Below are calculated formation energy, elastic constant C12 and minimum optical phonon frequency for 9 crystals that contain tungsten. The method throughout is PET-OMat-S, and the code is UPET 0.3.1. Keep in mind that the mean atomic mass is fixed by the formula and is not an output of the calculations.

| crystal | structure | formation energy (eV/atom) | C12 (GPa) | mean atomic mass (u) | min. optical phonon at Γ (cm⁻¹) |
|---|---|---|---|---|---|
| Ni2CuW | Heusler | 0.11 | 240 | 91.19 | 166.1 |
| Ti2TaWN2 | P4mm | -0.56 | 218 | 81.42 | 74.0 |
| CrW3CN3 | P3m1 | -0.28 | 196 | 82.19 | 70.3 |
| Ta2W3MoN6 | P3m1 | -0.35 | 194 | 91.12 | 29.9 |
| Nb4W3 | R3m | 0.34 | 190 | 131.88 | 22.3 |
| TiAl2W | I4/mmm | -0.22 | 189 | 71.42 | 193.1 |
| TaNbW | P3m1 | 0.31 | 177 | 152.57 | 76.0 |
| Nb3WMo2C3 | P3m1 | -0.31 | 131 | 76.72 | 55.8 |
| Ti2InW | P4/mmm | -0.18 | 106 | 98.60 | 115.4 |

Plotting the elastic constant C12 against the formation energy for this set gives no clear pattern. The highest elastic constant C12 belongs to Ni2CuW, with 240 GPa, and the lowest elastic constant C12 to Ti2InW, with 106 GPa.